**Computed density, volume per atom and band gap of crystals that contain magnesium**

For 17 crystals that contain magnesium, we calculated the density, volume per atom and band gap with r2SCAN in VASP, and the results are collected below. The mean atomic mass is not a calculated result. It follows directly from the chemical formula.

```
crystal      structure  mean atomic mass (u)  density (g/cm³)  volume per atom (Å³)  band gap (eV)
MgPt         CsCl type                109.69           11.836                15.389          0.000
MgPt             P2_13                109.69           11.386                15.999          0.000
MgHf2O5           Cmcm                 57.66            7.315                13.088          5.512
MgHgTe2         P4/mmm                120.02            7.244                27.514          0.000
MgSb2O6       P4_2/mnm                 40.42            5.998                11.191          2.029
MgZr3       Cu3Au type                 74.49            5.510                22.452          0.000
Mg2ZrPbO6        Fm-3m                 44.30            5.260                13.987          1.360
MgAg2SnSe4       I-42m                 84.33            5.117                27.367          0.445
MgZr2O5           Cmcm                 35.84            4.418                13.473          4.883
BaMgBr2F2           Cm                 59.91            4.243                23.444          4.630
MgPbF6          P4/mmm                 43.19            4.056                17.678          0.000
Mg3CdF8           P2/m                 28.11            3.945                11.831          5.584
Mg3CdSe4         P-43m                 62.65            3.879                26.821          2.613
LuYMg6          P4/mmm                 51.21            3.439                24.727          0.000
SrMg2         P6_3/mmc                 45.41            2.411                31.281          0.000
MgAl              Pmma                 25.64            2.274                18.726          0.000
LiMg         CsCl type                 15.62            1.305                19.885          0.000
```

A higher density tends to go with a higher mean atomic mass, although not in every case. One exception is MgSb2O6 against Mg3CdSe4: MgSb2O6 has the higher density (5.998 g/cm³ against 3.879 g/cm³), yet its mean atomic mass is lower, at 40.42 u compared with 62.65 u. Mg3CdSe4 is less dense than MgSb2O6 despite its heavier atoms. This is because each atom occupies more space: 26.821 Å³ against 11.191 Å³. The same happens with MgZr2O5 and LuYMg6: MgZr2O5 has the higher density (4.418 g/cm³ vs 3.439 g/cm³), while its mean atomic mass (35.84 u) is lower than that of LuYMg6 (51.21 u). Although the atoms of LuYMg6 are heavier, it is the less dense of the two because they take up more room (24.727 Å³ per atom against 13.473 Å³ for MgZr2O5). The density of MgHf2O5 and of MgHgTe2 is nearly identical, at 7.315 g/cm³ and 7.244 g/cm³, yet the mean atomic mass is 57.66 u for MgHf2O5 and 120.02 u for MgHgTe2.